Please find below the density, mean nearest-neighbour distance and formation energy of 7 crystals of space group I4/mmm, which I calculated with PBEsol in VASP.

| crystal | density (g/cm³) | mean nearest-neighbour distance (Å) | formation energy (eV/atom) |
|---|---|---|---|
| HfCd3 | 10.525 | 3.039 | 0.1163 |
| Nb4WMo3 | 10.715 | 2.765 | -0.1130 |
| Cs2CuCl4 | 3.872 | 2.678 | -1.4248 |
| Zr3Hf2S10 | 5.378 | 2.667 | -1.3240 |
| CeGa2Co2 | 8.329 | 2.488 | -0.3801 |
| BaLa2Cu2O6 | 6.983 | 2.127 | -2.3283 |
| CoPb2N2 | 9.999 | 2.006 | 0.6132 |

The formation energy and the density tend to rise together: crystals with a higher formation energy mostly show a higher density. This does not hold for CoPb2N2 and Nb4WMo3. The formation energy of CoPb2N2 is higher, at 0.6132 eV/atom against -0.1130 eV/atom, but its density is lower, at 9.999 g/cm³ against 10.715 g/cm³. At 10.715 g/cm³, the density of Nb4WMo3 is the highest in the table. That of Cs2CuCl4, at 3.872 g/cm³, is the lowest.